The table gives the elastic constant C13, elastic constant C12, minimum optical phonon frequency and elastic constant C11 of 8 crystals of three elements, all of which I computed at the SevenNet-0+D3(BJ) level using SevenNet.

```
crystal   structure  C13 (GPa)  C12 (GPa)  min. optical phonon at Γ (cm⁻¹)  C11 (GPa)
MgSn5O6        P4mm          3      67.06                            10.53      82.98
Bi2TeSe        P3m1         38      31.53                            17.78      65.35
Al2SeS        P-6m2         -2      22.34                            19.80      67.42
ZrHf3Se8      P-42m         80      91.70                            20.04     148.94
Zr3HfS8       I-42m         56      87.60                            59.43     191.07
ZrCdO3          R3c        117     144.97                            87.03     265.98
LaLuO3         P3m1         87     160.32                            92.32     190.51
AlInO3          R3c         94     149.27                           139.69     343.44
```

Crystals with a higher elastic constant C11 tend to have a higher minimum optical phonon frequency as well. Compare MgSn5O6 and Bi2TeSe. The elastic constant C11 of MgSn5O6 is higher (82.98 GPa against 65.35 GPa), but its minimum optical phonon frequency is lower (10.53 cm⁻¹ against 17.78 cm⁻¹), contrary to the tendency.

At the upper end of the minimum optical phonon frequency values lies AlInO3 with 139.69 cm⁻¹. At the lower end lies MgSn5O6 with 10.53 cm⁻¹. The mean minimum optical phonon frequency is 19.21 cm⁻¹ for the 3 crystals that contain selenium and 77.80 cm⁻¹ for those that do not.